## Results for crystals that contain oxygen: longitudinal speed of sound, shear modulus, formation energy and Debye temperature

The table lists the longitudinal speed of sound, shear modulus, formation energy and Debye temperature of 19 crystals that contain oxygen. I calculated all values with SevenNet-l3i5+D3(BJ) in SevenNet 0.13.0.

| crystal | structure | longitudinal speed of sound (km/s) | shear modulus (GPa) | formation energy (eV/atom) | elastic Debye temperature (K) |
|---|---|---|---|---|---|
| Zn4SiSnO8 | I-4 | 5.44 | 30.36 | -1.720 | 353.9 |
| Rb2TaNbO6 | I4mm | 4.33 | 30.15 | -2.532 | 307.5 |
| AlInCdO4 | R3m | 5.80 | 34.55 | -1.938 | 347.2 |
| ScAlO3 | R32 | 9.27 | 100.03 | -3.277 | 774.3 |
| HfO2 | fluorite | 6.14 | 112.03 | -3.556 | 485.1 |
| Y2HfTiO7 | Cm | 5.60 | 33.36 | -3.442 | 346.8 |
| Lu3YO6 | Pm | 4.81 | 47.01 | -3.681 | 323.5 |
| NaLiAl2O4 | C2/m | 8.87 | 95.89 | -2.725 | 837.8 |
| ZnGaTlO4 | R3m | 5.18 | 42.35 | -1.358 | 340.4 |
| HfSiO4 | P2 | 3.30 | 13.66 | -3.045 | 224.5 |
| ZnSn2O3 | Cmm2 | 2.96 | 14.41 | -1.233 | 205.7 |
| LaScAl2O6 | P-3m1 | 7.27 | 64.12 | -3.185 | 541.3 |
| Sc3InO6 | R3 | 7.50 | 71.12 | -3.104 | 562.0 |
| YScAl2O6 | P-3m1 | 8.42 | 86.29 | -3.307 | 672.0 |
| Ba2ZrPbO6 | I4/m | 5.27 | 47.16 | -2.573 | 344.3 |
| Ba3Hf2SnO9 | P-3m1 | 6.06 | 98.46 | -3.107 | 478.9 |
| HfO2 | Pca2_1 | 5.87 | 108.52 | -3.607 | 478.4 |
| BaZrO3 | I4/mcm | 6.26 | 67.77 | -3.320 | 449.3 |
| Ba2TiPbO6 | Fm-3m | 5.87 | 79.49 | -2.488 | 452.0 |

The highest Debye temperature in the table belongs to NaLiAl2O4 (837.8 K), the lowest to ZnSn2O3 (205.7 K). The longitudinal speed of sound and the Debye temperature tend to move together in this set: crystals with a higher longitudinal speed of sound usually have a higher Debye temperature.

Against this trend, BaZrO3 has a Debye temperature of 449.3 K, which is lower than the 478.9 K of Ba3Hf2SnO9, although its longitudinal speed of sound of 6.26 km/s is higher than the 6.06 km/s of Ba3Hf2SnO9. The 5 crystals that contain aluminium have a mean Debye temperature of 634.5 K, the others a mean of 382.3 K.